# Properties of crystals that contain tungsten: mean nearest-neighbour distance and minimum direct gap

The table lists the mean nearest-neighbour distance and minimum direct gap of 6 crystals that contain tungsten, as calculated with LDA+U in VASP.

| crystal | structure | mean nearest-neighbour distance (Å) | minimum direct gap (eV) |
|---|---|---|---|
| WSnO5 | I4mm | 1.8528 | 2.246 |
| TiWO5 | I4mm | 1.8447 | 0.769 |
| HfWO5 | I4mm | 1.8596 | 1.363 |
| WSiO5 | I4mm | 1.7076 | 1.591 |
| WTeO6 | P4mm | 1.8646 | 1.424 |
| Cu2WSe2S2 | Fmm2 | 2.2660 | 1.436 |

Across the table, the minimum direct gap shows no clear dependence on the mean nearest-neighbour distance. The crystals WSnO5 and WTeO6 have nearly the same mean nearest-neighbour distance (1.8528 Å and 1.8646 Å) but clearly different values of minimum direct gap (2.246 eV and 1.424 eV). The minimum direct gap is largest for WSnO5 and smallest for TiWO5, with values of 2.246 eV and 0.769 eV respectively.